# Computed formation energy and refractive index at 193 nm for crystals of space group P4/mmm

This table lists 14 crystals of space group P4/mmm with their formation energy and refractive index at 193 nm. All values were calculated with r2SCAN in VASP 6.6.1.

<table>
<tr><th>crystal</th><th>formation energy (eV/atom)</th><th>refractive index at 193 nm</th></tr>
<tr><td>TaNbRh6</td><td>-0.609</td><td>0.90</td></tr>
<tr><td>Mn4In5Ni</td><td>-0.025</td><td>1.04</td></tr>
<tr><td>CsCd4AsN2</td><td>0.236</td><td>1.38</td></tr>
<tr><td>CsZn4AsN2</td><td>-0.033</td><td>1.39</td></tr>
<tr><td>Mn4Ga5Ni</td><td>-0.247</td><td>1.76</td></tr>
<tr><td>Mn4Al5Ni</td><td>-0.395</td><td>1.86</td></tr>
<tr><td>TaRuPb2O6</td><td>-1.848</td><td>2.12</td></tr>
<tr><td>Ba2HfNbO6</td><td>-3.442</td><td>2.27</td></tr>
<tr><td>Sr2ZrTiO6</td><td>-3.531</td><td>2.35</td></tr>
<tr><td>TaAlPb2O6</td><td>-2.499</td><td>2.35</td></tr>
<tr><td>SrCaZr2O6</td><td>-3.525</td><td>2.55</td></tr>
<tr><td>Ca2ZrTiO6</td><td>-3.412</td><td>2.60</td></tr>
<tr><td>Ba2ZrHfO6</td><td>-3.703</td><td>2.63</td></tr>
<tr><td>FeRuSi4</td><td>-0.265</td><td>2.68</td></tr>
</table>

At the top end of the refractive index at 193 nm range stands FeRuSi4 with 2.68. The bottom end is TaNbRh6 with 0.90. As a tendency, refractive index at 193 nm drops as formation energy grows. Entries with a higher formation energy generally show a lower refractive index at 193 nm. For FeRuSi4 and Ba2HfNbO6 the tendency is reversed: formation energy -0.265 eV/atom against -3.442 eV/atom, refractive index at 193 nm 2.68 against 2.27, so FeRuSi4 has the higher formation energy but the higher refractive index at 193 nm. Not all of the crystals here are known to be makeable, and calculations like these cannot show it. Some exist only on paper.